## Minimum direct gaps of crystals of space group Imm2

Table of minimum direct gaps, calculated with PBE0 in VASP, covering 11 crystals of space group Imm2. Structures were relaxed beforehand with r2SCAN. Mean atomic masses were taken from the formulae and are not outputs of the runs.

| crystal | mean atomic mass (u) | minimum direct gap (eV) |
|---|---|---|
| Al5As3P2 | 42 | 2.690 |
| Mg5Te2Se2S | 57 | 3.549 |
| MgZn2Se2S | 58 | 3.549 |
| Ga5As3P2 | 64 | 2.469 |
| GaSbTeS2 | 77 | 1.045 |
| Zn2HgSe2S | 87 | 2.034 |
| AlIn4Sb3P2 | 91 | 1.194 |
| GaBiTeS2 | 94 | 2.722 |
| Cd5Te2Se2S | 101 | 1.930 |
| Ga2Te3 | 104 | 1.766 |
| CdHg4Te5 | 155 | 0.571 |

The minimum direct gap hardly differs between Al5As3P2 (2.690 eV) and GaBiTeS2 (2.722 eV), yet the mean atomic mass does: 42 u against 94 u. The mean atomic mass broadly runs against the minimum direct gap: a larger minimum direct gap usually comes with a lower mean atomic mass. Compare GaBiTeS2 with GaSbTeS2: GaBiTeS2 has the larger minimum direct gap (2.722 eV against 1.045 eV) but the higher mean atomic mass (94 u against 77 u). MgZn2Se2S and Al5As3P2 likewise break the pattern. Although the minimum direct gap of MgZn2Se2S is larger (3.549 eV against 2.690 eV), its mean atomic mass is higher (58 u against 42 u). For the 4 entries that contain selenium, the mean minimum direct gap comes to 2.765 eV, against 1.780 eV for the others. Not all of these crystals need be possible to make. The calculations do not settle that, and some exist only on paper.